Crystals with the Heusler structure that contain germanium, with maximum instantaneous d-shell moment and maximum lasting d-shell moment

We calculated the maximum instantaneous d-shell moment and maximum lasting d-shell moment of 7 crystals with the Heusler structure that contain germanium with PBEsol+DMFT, using w2dynamics 1.1.5 on the bands of Quantum ESPRESSO 7.5. The table collects the results. All structures were first relaxed with r2SCAN. The calculations here then started from them. The calculations assume a paramagnet at 600 K. Mean atomic mass is given for reference. It is determined by the formula, not computed.

```
crystal  max. instantaneous moment of a d shell (μB)  mean atomic mass (u)  max. lasting moment of a d shell (μB)
MnCo2Ge                                          3.6                 61.36                                    3.4
CrCo2Ge                                          3.3                 60.62                                    2.9
FeCo2Ge                                          2.8                 61.59                                    2.6
Co2ReGe                                          1.5                 94.18                                    0.5
TiCo2Ge                                          1.4                 59.59                                    0.5
LiCo2Ge                                          1.4                 49.36                                    0.1
LiNi2Ge                                          1.0                 49.24                                    0.1
```

Crystals with a larger maximum lasting d-shell moment mostly have a larger maximum instantaneous d-shell moment too. The maximum instantaneous d-shell moment ranges from 1.0 μB for LiNi2Ge up to 3.6 μB for MnCo2Ge.